## Crystals that contain lead: transverse speed of sound, bulk modulus and density

For 16 crystals that contain lead, the transverse speed of sound, bulk modulus and density were calculated with SevenNet-0+D3(BJ). The calculations were done in SevenNet 0.13.0. The table shows the results.

| crystal | structure | transverse speed of sound (km/s) | bulk modulus (GPa) | density (g/cm³) |
|---|---|---|---|---|
| SrTi2PbO6 | Fm-3m | 3.80 | 174 | 6.65 |
| SrZr2PbO6 | Cmmm | 3.46 | 154 | 6.67 |
| Ba4Zr2HfPbO12 | I4/mmm | 3.41 | 144 | 7.15 |
| Ba2TiPbO6 | Fm-3m | 3.20 | 119 | 7.25 |
| SiSnPb2O8 | Cmm2 | 2.96 | 153 | 7.96 |
| SrHf2PbO6 | Imm2 | 2.95 | 167 | 9.00 |
| NbAlPb2O6 | Pmm2 | 2.84 | 136 | 8.34 |
| Al4SnPbO8 | Pm | 2.67 | 62 | 4.68 |
| Sr2SnPbO6 | C2/m | 2.67 | 127 | 6.92 |
| HfSnPb2O6 | C2/m | 2.67 | 161 | 9.72 |
| ScTaPb2O6 | Amm2 | 2.30 | 112 | 8.81 |
| HfTiPb2O6 | Amm2 | 2.08 | 123 | 9.00 |
| Ba2Sr4SnPbO2 | P-4m2 | 1.92 | 44 | 5.59 |
| K2GePbO4 | C2 | 1.69 | 36 | 4.98 |
| Cs2GePbCl6 | Fm-3m | 1.59 | 27 | 3.83 |
| CsPbI3 | cubic perovskite | 1.06 | 17 | 4.78 |

Among these crystals, the bulk modulus is highest for SrTi2PbO6, with 174 GPa. It is lowest for CsPbI3, with 17 GPa. The transverse speed of sound and the bulk modulus seem to rise together. There may be exceptions to this. The trend does not hold for Ba2TiPbO6 and HfSnPb2O6. Ba2TiPbO6 has a transverse speed of sound of 3.20 km/s, while HfSnPb2O6 has 2.67 km/s. However, Ba2TiPbO6 has a bulk modulus of 119 GPa, which is lower than the 161 GPa of HfSnPb2O6.